Drude plasma energy, basal-plane product of resistivity and mean free path, density and maximum zone-centre phonon frequency without LO shift calculated for crystals that contain silicon

The table below lists the Drude plasma energy, basal-plane product of resistivity and mean free path, density and maximum zone-centre phonon frequency without LO shift of 7 crystals that contain silicon, all calculated with PBEsol in VASP 6.6.1.

| crystal | structure | Drude plasma energy (eV) | basal-plane product of resistivity and mean free path (×10⁻¹⁶ Ω m²) | density (g/cm³) | max. phonon at Γ, no LO shift (cm⁻¹) |
|---|---|---|---|---|---|
| Ru3Si2 | P-3m1 | 6.31 | 5.606 | 8.69 | 377 |
| YSi2 | P6/mmm | 6.85 | 6.799 | 4.31 | 418 |
| Pt2Si3 | P-3m1 | 6.82 | 8.459 | 9.97 | 320 |
| ScNi2Si2 | I4/mmm | 5.11 | 11.188 | 5.35 | 474 |
| ZrTaSi2 | R-3m | 4.40 | 12.640 | 7.67 | 371 |
| MoSiC2 | R3m | 3.13 | 15.059 | 5.35 | 778 |
| ZrCu2Si2 | I4/mmm | 3.12 | 25.202 | 6.48 | 532 |

The density tends to run against the maximum zone-centre phonon frequency without LO shift. Crystals whose maximum zone-centre phonon frequency without LO shift is higher mostly show a lower density, though not in every case. The tendency does not hold for ZrCu2Si2 and YSi2. Here the crystal with the higher maximum zone-centre phonon frequency without LO shift, ZrCu2Si2 (532 cm⁻¹ against 418 cm⁻¹), has the higher density: 6.48 g/cm³ against 4.31 g/cm³. The highest maximum zone-centre phonon frequency without LO shift in the table belongs to MoSiC2 (778 cm⁻¹), the lowest to Pt2Si3 (320 cm⁻¹).